Layer spacing and minimum direct gap for a set of sheets that contain selenium

The following values of layer spacing and minimum direct gap were computed for 14 sheets that contain selenium. All calculations were performed with PBE+D3(BJ) in VASP.

| crystal | form | layer spacing (Å) | minimum direct gap (eV) |
|---|---|---|---|
| BiSbTe2Se | parallel, Te over Sb | 10.1908 | 0.58 |
| BiSb3Te5Se | 2 layers | 9.9961 | 0.39 |
| ScBi2SbTe4Se2 | 2 layers | 9.9243 | 0.97 |
| Bi4Te4SeS | 2 layers | 9.9201 | 0.60 |
| Y2Se3 | 2 layers | 9.4916 | 2.35 |
| In6Te2Se3S | 2 layers | 8.5051 | 1.06 |
| GaSe | 2 layers | 7.9494 | 1.54 |
| Ga2SeS | parallel, S over Ga | 7.8079 | 1.76 |
| WSe2 | 2 layers | 6.4062 | 1.60 |
| ReSeS | 2 layers | 6.3328 | 1.31 |
| W5Se4S6 | 2 layers | 6.2580 | 1.63 |
| WSeS | turned 180°, S over W | 6.2498 | 1.21 |
| ZrHfSe4 | 2 layers | 6.0807 | 0.31 |
| Sb2As2Te3Se3 | 2 layers | 5.9067 | 0.26 |

For the crystals listed here, the minimum direct gap cannot be predicted from the layer spacing in any clear way. The largest minimum direct gap in the table is found for Y2Se3, at 2.35 eV, and the smallest minimum direct gap for Sb2As2Te3Se3, at 0.26 eV.